### Point defects in crystals that contain nickel: distance to the site's neighbours and change in volume per atom

The table lists the distance to the site's neighbours and change in volume per atom of 10 point defects in crystals that contain nickel, calculated with SevenNet-l3i5 in SevenNet 0.13.0.

```
crystal	crystal structure	defect	mean distance to neighbours (Å)	change in volume (%)
NiCu8Pt3	Pmmm	12.5% Co	2.575	-0.96
MnFeNi2	P4/mmm	12.5% Co	2.509	-0.34
Ni3PtSi4	Pm	Co-doped, cell of 32 atoms	2.487	-0.20
MnFe2Ni5	Cmmm	25% Al	2.543	-0.19
Ba6Ni5O15	R32	Co-doped, cell of 26 atoms	1.922	0.23
Fe6Co3Ni2Pd	Cmmm	16.7% Ru	2.543	0.71
Co2NiCu3	P-3m1	12.5% Pd	2.555	1.20
La3Ni2O6	I4/mmm	N-doped, cell of 33 atoms	2.330	1.95
Fe2Co3Ni3	P-4m2	16.7% Al	2.524	1.95
SrHfNi2Bi2	R3m	25% Al	2.927	6.89
```

SrHfNi2Bi2 with 25% Al has the largest distance to the site's neighbours in the table (2.927 Å), and Co-doped Ba6Ni5O15 has the smallest distance to the site's neighbours (1.922 Å). No trend links the distance to the site's neighbours to the change in volume per atom among the listed crystals.